**Crystals that contain holmium: formation energy and volume per atom**

We calculated the formation energy and volume per atom of 9 crystals that contain holmium with PBE, using VASP. The results are listed below. The mean atomic mass was obtained from the formula and is not an output of the runs. Measured volumes are usually slightly smaller than those from PBE, so the calculated densities are slightly low.

\begin{tabular}{lrrr}
\hline
crystal & formation energy (eV/atom) & mean atomic mass (u) & volume per atom (Å³) \\
\hline
Ho2YZn6Ni9 (P6/mmm) & -0.410 & 74.40 & 14.8 \\
HoCo12B6 (R-3m) & -0.351 & 49.32 & 9.9 \\
Ho3Co2Si3 (Cmcm) & -0.755 & 87.11 & 17.9 \\
HoCo3Si7 (R-3c) & -0.541 & 48.94 & 13.4 \\
Ho4InNi2Ge4 (C2/m) & -0.780 & 107.50 & 19.8 \\
HoGa2Co2 (Fddd) & -0.373 & 84.45 & 16.6 \\
Ho2VS5 (Pbam) & -1.815 & 67.64 & 19.3 \\
Ho2FeSi2 (C2/m) & -0.713 & 88.38 & 18.6 \\
Ho3GaCo3Ge8 (Pm-3m) & -0.334 & 88.16 & 17.0 \\
\hline
\end{tabular}

Compared pair by pair, the crystal whose formation energy is higher usually has the smaller volume per atom. Ho3GaCo3Ge8 and HoCo3Si7 go against this tendency. Ho3GaCo3Ge8 has the higher formation energy (-0.334 eV/atom against -0.541 eV/atom), yet its volume per atom is larger: 17.0 Å³ against 13.4 Å³. Ho3GaCo3Ge8 has the highest formation energy in the table, -0.334 eV/atom, and Ho2VS5 has the lowest formation energy, -1.815 eV/atom.